**Results: maximum zone-centre phonon frequency without LO shift and lattice parameter b of crystals of space group I2_12_12_1**

This section reports the maximum zone-centre phonon frequency without LO shift and lattice parameter b of 7 crystals of space group I2_12_12_1. The values were calculated with MACE, using MACE-MPA-0. It cannot be concluded from these calculations that all of the crystals can be prepared, and some of them exist only on paper.

| crystal | max. phonon at Γ, no LO shift (cm⁻¹) | b (Å) |
|---|---|---|
| LiGaAsCl | 343 | 5.98 |
| Zn2HgS3 | 297 | 6.69 |
| Zn2HgTe3 | 171 | 7.57 |
| LaTiS2N | 597 | 6.25 |
| ZnSiBiSb | 299 | 6.30 |
| Zn2HgSe3 | 196 | 7.08 |
| AlAgSeS | 399 | 6.06 |

- Of the crystals listed, LaTiS2N has the highest maximum zone-centre phonon frequency without LO shift, 597 cm⁻¹, and Zn2HgTe3 has the lowest maximum zone-centre phonon frequency without LO shift, 171 cm⁻¹.
- An inverse relation between maximum zone-centre phonon frequency without LO shift and lattice parameter b is observed: a higher maximum zone-centre phonon frequency without LO shift mostly goes with a smaller lattice parameter b.
- A counterexample is LaTiS2N, whose maximum zone-centre phonon frequency without LO shift (597 cm⁻¹) is higher than that of LiGaAsCl (343 cm⁻¹) but whose lattice parameter b (6.25 Å) is larger than the value for LiGaAsCl (5.98 Å).
- In Zn2HgS3 297 cm⁻¹, Zn2HgSe3 196 cm⁻¹, Zn2HgTe3 171 cm⁻¹, where one element is exchanged for successive members of the same group, the maximum zone-centre phonon frequency without LO shift drops from each compound to the next.